# Calculated substitution energy and distance to the site's neighbours of point defects in crystals that contain titanium

Each of the 19 point defects in crystals that contain titanium below is given with its substitution energy and distance to the site's neighbours. These were calculated with PBEsol in Quantum ESPRESSO.

| crystal | crystal structure | defect | substitution energy (eV) | mean distance to neighbours (Å) |
|---|---|---|---|---|
| TiAu2 | I4/mmm | Zr-doped, cell of 27 atoms | -0.3 | 2.831 |
| Ti3Al | P6_3/mmc | Ga-doped, cell of 24 atoms | -0.3 | 2.818 |
| Sr2TiNbO6 | I4/m | La-doped, cell of 30 atoms | -0.1 | 2.774 |
| TiPd3 | Cu3Au type | Hf-doped, cell of 32 atoms | -0.9 | 2.771 |
| TiW2 | CdI2 type | Nb-doped, cell of 27 atoms | 0.1 | 2.736 |
| HfTiN2 | P4/mmm | Se-doped, cell of 32 atoms | 3.9 | 2.465 |
| TiS2 | I4_1/amd | Nb-doped, cell of 24 atoms | 0.8 | 2.441 |
| TiTa2C3 | P-3m1 | Ge-doped, cell of 24 atoms | 4.3 | 2.427 |
| PbTiO3 | Pmm2 | P-doped, +0.75% biaxial strain in the (100) plane, cell of 30 atoms | 6.3 | 2.423 |
| Sr2ZrTiO6 | I4/m | Cl-doped, cell of 40 atoms | 3.8 | 2.395 |
| TiO2 | P3_121 | Cl-doped, cell of 27 atoms | 3.0 | 2.361 |
| TiN | rock salt | Se-doped, cell of 32 atoms | 5.2 | 2.361 |
| HfTi2CN2 | P-3m1 | Bi-doped, cell of 24 atoms | 8.3 | 2.337 |
| Hf3TiC4 | Pm-3m | B-doped, cell of 32 atoms | 1.1 | 2.315 |
| TiMnO3 | R-3 | Fe-doped, cell of 40 atoms | 5.3 | 2.074 |
| HfTiO4 | P2_12_12 | Ga-doped, cell of 24 atoms | 6.0 | 2.011 |
| SrTiO3 | cubic perovskite | Pd-doped, cell of 40 atoms | 8.8 | 1.970 |
| La2Ti2O7 | Fd-3m | Al-doped, cell of 44 atoms | 3.3 | 1.963 |
| TiP2O7 | Pa-3 | Ge-doped, cell of 40 atoms | 4.7 | 1.726 |

The distance to the site's neighbours and the substitution energy tend to run opposite. A larger distance to the site's neighbours usually comes with a lower substitution energy. One exception is P-doped PbTiO3 against Al-doped La2Ti2O7. P-doped PbTiO3 has the larger distance to the site's neighbours (2.423 Å against 1.963 Å), but its substitution energy is higher: 6.3 eV against 3.3 eV.

Ge-doped TiTa2C3 and B-doped Hf3TiC4 likewise do not follow the tendency. With 2.427 Å, the distance to the site's neighbours of Ge-doped TiTa2C3 is larger than the 2.315 Å of B-doped Hf3TiC4. Its substitution energy of 4.3 eV is nonetheless higher than 1.1 eV. Crystals that contain oxygen, 9 of them, have a mean distance to the site's neighbours of 2.189 Å. The remaining ones have a mean of 2.550 Å.